Using Quantum ESPRESSO 7.5 with PBE+D3, density and mean nearest-neighbour distance were computed for 11 crystals of two elements, and these values make up the table below.

| crystal | structure | density (g/cm³) | mean nearest-neighbour distance (Å) |
|---|---|---|---|
| LuSi2 | P6/mmm | 7.22 | 2.56 |
| CaLa | P4/nmm | 3.91 | 3.67 |
| CdS | rock salt | 5.94 | 2.72 |
| SiO2 | rutile | 4.19 | 1.77 |
| KCl | rock salt | 1.91 | 3.19 |
| CdS | zinc blende | 4.78 | 2.53 |
| LiI | rock salt | 4.25 | 2.97 |
| Na2O | Pn-3m | 1.63 | 2.17 |
| SbI2 | I4/mmm | 6.13 | 3.32 |
| Zn3P2 | Pn-3m | 4.81 | 2.44 |
| Cu3Au | Cu3Au type | 12.57 | 2.63 |

Plotted against each other, density and mean nearest-neighbour distance would show no clear trend in this table. Of all entries, CaLa shows the largest mean nearest-neighbour distance (3.67 Å), while SiO2 shows the smallest (1.77 Å).